## Point defects in crystals that contain oxygen and their change in volume per atom and distance to the site's neighbours

This table covers 8 point defects in crystals that contain oxygen. It gives their change in volume per atom and distance to the site's neighbours, calculated with SevenNet-0. The program was SevenNet 0.13.0.

```
crystal     crystal structure                      defect  change in volume (%)  mean distance to neighbours (Å)
RbLaO2                   R-3m   S-doped, cell of 28 atoms                 4.271                           2.9016
ZnIn4CdO8               F-43m  Cl-doped, cell of 28 atoms                 3.885                           2.6287
HfTi3O8                    Cm                    16.7% Sb                 2.799                           2.0246
ZrO2                 P4_2/nmc   Y-doped, cell of 24 atoms                 1.968                           2.2964
WO3                    P6/mmm                    16.7% Nb                 1.425                           1.9871
Li3AlGa2O6               C2/m  Ni-doped, cell of 48 atoms                 1.345                           2.2037
SiGeO4                   Pmmm                    16.7% Fe                 1.157                           1.9448
AlIn3Cu4O8               P2/m                    12.5% Zn                 0.345                           1.8710
```

The largest change in volume per atom belongs to S-doped RbLaO2, at 4.271 %. The smallest change in volume per atom belongs to AlIn3Cu4O8 with 12.5% Zn, at 0.345 %. In most cases a larger distance to the site's neighbours goes with a larger change in volume per atom. This is a tendency, not a law. Not every pair fits. For Y-doped ZrO2 the distance to the site's neighbours is 2.2964 Å and the change in volume per atom is 1.968 %. For HfTi3O8 with 16.7% Sb they are 2.0246 Å and 2.799 %. The change in volume per atom of Y-doped ZrO2 is smaller, although its distance to the site's neighbours is larger.